## Young's modulus and transverse speed of sound in a set of crystals that contain aluminium

For 11 crystals that contain aluminium, I calculated Young's modulus and transverse speed of sound with RPBE in VASP, and the table collects them. Unlike the other columns, the mean atomic mass follows from the formula alone.

| crystal | structure | mean atomic mass (u) | Young's modulus (GPa) | transverse speed of sound (km/s) |
|---|---|---|---|---|
| AlN | rock salt | 20.5 | 482 | 7.207 |
| Al4AsP3 | P-43m | 34.5 | 113 | 4.155 |
| AlP | zinc blende | 29.0 | 118 | 4.565 |
| Al2RhIr | P4/mmm | 87.3 | 241 | 2.969 |
| Ba2TaAlO6 | Fm-3m | 57.9 | 212 | 3.424 |
| ScAl3N4 | Pm-3m | 22.7 | 414 | 6.647 |
| Ga3AlAs4 | P-43m | 67.0 | 96 | 2.933 |
| Al3As2P | I-4m2 | 43.6 | 105 | 3.658 |
| Sc3AlN4 | Pm-3m | 27.2 | 357 | 6.075 |
| AlRu | CsCl type | 64.0 | 266 | 3.674 |
| ScAlN2 | P4/mmm | 25.0 | 376 | 6.296 |

For Ga3AlAs4 the Young's modulus is 96 GPa, the lowest in the set, whereas AlN reaches 482 GPa, the highest. Mostly, the crystals with a higher Young's modulus also show a higher transverse speed of sound. An exception shows up with Al2RhIr, whose Young's modulus of 241 GPa is higher than that of Al4AsP3 (113 GPa). Its transverse speed of sound, 2.969 km/s, is nonetheless lower than the 4.155 km/s of Al4AsP3. If you take the 4 crystals that contain nitrogen, their Young's modulus averages 407 GPa, while the rest come to 164 GPa.